### Crystals that contain phosphorus: volumes per atom

Calculations with PBE in VASP 6.6.1 gave the volumes per atom shown here. The table contains 8 crystals that contain phosphorus. The column with the mean atomic mass comes from the formula alone.

```
crystal	structure	volume per atom (Å³)	mean atomic mass (u)
TaNb2P3	Fdd2	15.9	76.6
Mn2Ni4Mo2P3	Pmmn	12.0	57.2
Al2B2PN3	Amm2	10.1	18.6
Ga7SbAs2P4	R3m	22.9	63.1
Ga6As4PN	Cm	21.0	63.6
NdCr4P4	P4_2/nmc	14.1	52.9
V2Fe3RuP12	P2/m	13.8	41.2
Mn4NiP	Pccm	11.5	51.6
```

Among these crystals, the volume per atom is largest for Ga7SbAs2P4 (22.9 Å³). It is smallest for Al2B2PN3 (10.1 Å³). Crystals with a higher mean atomic mass mostly have a larger volume per atom as well. This is a tendency, and exceptions occur. TaNb2P3 and Ga7SbAs2P4 form an exception. The mean atomic mass of TaNb2P3 is 76.6 u, against 63.1 u for Ga7SbAs2P4. The volume per atom of TaNb2P3 is 15.9 Å³, which is smaller than the 22.9 Å³ of Ga7SbAs2P4.